## Calculated density of states near the Fermi level and work function of films with (001) faces

The density of states near the Fermi level and work function given here for 9 films with (001) faces are calculated values, obtained with PBEsol in GPAW.

| crystal | crystal structure | film | DOS within 0.2 eV of the Fermi level (states/eV per atom) | work function (eV) |
|---|---|---|---|---|
| HfC(001) | rock salt | 9.3 Å | 0.16 | 4.09 |
| Cu3Sn(001) | Pmmn | 9.6 Å | 0.39 | 4.38 |
| InTe(001) | rock salt | 15.4 Å | 0.45 | 4.40 |
| NiRuGe2(001) | P2_1/m | 12.6 Å | 0.40 | 4.56 |
| PdSi(001) | P2_13 | 4.8 Å | 0.29 | 4.75 |
| Al6Ni5Pd(001) | C2/m | 12.3 Å | 0.47 | 4.79 |
| Fe2CoPd(001) | Cmcm | 8.1 Å | 0.87 | 4.82 |
| TaP4(001) | C2/c | 8.3 Å | 0.44 | 4.96 |
| Nb2HF(001) | – | 8 Å, F at the surface | 1.07 | 5.13 |

In most cases, the work function is larger where the density of states near the Fermi level is higher. The tendency is not followed by InTe(001) and PdSi(001). Although the density of states near the Fermi level of InTe(001) is higher (0.45 states/eV per atom against 0.29 states/eV per atom), its work function is smaller than that of PdSi(001) (4.40 eV against 4.75 eV). The work function ranges from 4.09 eV for HfC(001) to 5.13 eV for Nb2HF(001).